### A comparison of Young's modulus, elastic constant C44 and Poisson's ratio across crystals that contain lithium

Here we consider 7 crystals that contain lithium and report their Young's modulus, elastic constant C44 and Poisson's ratio, which were calculated at the AM05 level with Quantum ESPRESSO 7.5.

```
crystal	Young's modulus (GPa)	C44 (GPa)	Poisson's ratio
LiAg (CsCl type)	36.54	35.3	0.3708
Li2AlPt (F-43m)	106.54	66.1	0.3041
LiPt (CsCl type)	145.54	76.7	0.3033
Li2AlPd (F-43m)	87.07	54.1	0.3030
LiScRhSb (F-43m)	160.12	87.0	0.2739
LiYRhSb (F-43m)	144.36	69.5	0.2730
CaLiP (P-62m)	100.45	50.5	0.1752
```

The Young's modulus ranges from 36.54 GPa for LiAg to 160.12 GPa for LiScRhSb. A higher elastic constant C44 generally goes along with a higher Young's modulus in this set. Among the departures from this tendency is Li2AlPd. Its elastic constant C44 of 54.1 GPa exceeds the 50.5 GPa of CaLiP, whereas its Young's modulus (87.07 GPa) is lower than the 100.45 GPa found for CaLiP.